Below are 9 crystals of two elements with their longitudinal speed of sound, Poisson's ratio and Debye temperature. All values come from r2SCAN+SOC calculations run in VASP 6.6.1.

| crystal | longitudinal speed of sound (km/s) | Poisson's ratio | elastic Debye temperature (K) |
|---|---|---|---|
| Mg2Si (antifluorite) | 7.97 | 0.1611 | 600.29 |
| ScN (rock salt) | 10.15 | 0.1885 | 915.68 |
| Ge3As4 (P-43m) | 4.43 | 0.2393 | 299.68 |
| YSb (rock salt) | 4.48 | 0.2406 | 278.15 |
| AlF3 (ReO3 type) | 9.21 | 0.2475 | 778.91 |
| InN (rock salt) | 6.32 | 0.2553 | 514.58 |
| TaAs (I4_1md) | 5.14 | 0.2690 | 369.10 |
| InSb (wurtzite) | 3.64 | 0.2890 | 200.80 |
| TlCl (rock salt) | 2.27 | 0.3618 | 110.55 |

Sorting by Debye temperature roughly sorts by longitudinal speed of sound too: a higher Debye temperature mostly goes with a higher longitudinal speed of sound. Ge3As4 goes against this tendency. Its Debye temperature is higher than that of YSb (299.68 K against 278.15 K), yet its longitudinal speed of sound is lower (4.43 km/s against 4.48 km/s). Across the table the Debye temperature ranges from 110.55 K for TlCl to 915.68 K for ScN.